## Computed maximum zone-centre phonon frequency without LO shift, bulk modulus, density and volume per atom for crystals of four elements

This table collects LDA results for the maximum zone-centre phonon frequency without LO shift, bulk modulus, density and volume per atom of 12 crystals of four elements. I performed the calculations with CP2K 2026.2.

```
crystal     structure  max. phonon at Γ, no LO shift (cm⁻¹)  bulk modulus (GPa)  density (g/cm³)  volume per atom (Å³)
HgGeTeSe       P4/mmm                                 141.4                  68            8.253                  24.1
La2SnPbO6         R-3                                 594.9                  99            7.611                  15.3
GeSnBi2Te5        R3m                                 170.2                  37            7.324                  31.4
Ca3Ag3Bi2P        P-6                                 257.6                  67            7.310                  22.5
GeBi2Te2S2        R3m                                 241.3                  46            7.173                  26.8
AlGaIn2O6       P-6m2                                 739.1                 203            6.346                  11.1
Bi2PICl2       Pmn2_1                                 315.8                  24            6.066                  29.5
In3SbAsP         P3m1                                 309.3                  57            5.526                  28.7
Cd4TeSeS2        P3m1                                 290.6                  56            5.469                  27.3
Al2InSb2As         Cm                                 344.0                  57            4.847                  27.8
MgCdSeS           R3m                                 345.6                  57            4.107                  25.0
Cs2CdSnCl6     P4/mmm                                 264.2                  34            3.976                  29.6
```

I observe a tendency for the bulk modulus to decrease as the volume per atom increases, with some exceptions. An exception is found for In3SbAsP and GeBi2Te2S2: the volume per atom of In3SbAsP is larger (28.7 Å³ against 26.8 Å³), yet its bulk modulus is higher (57 GPa against 46 GPa).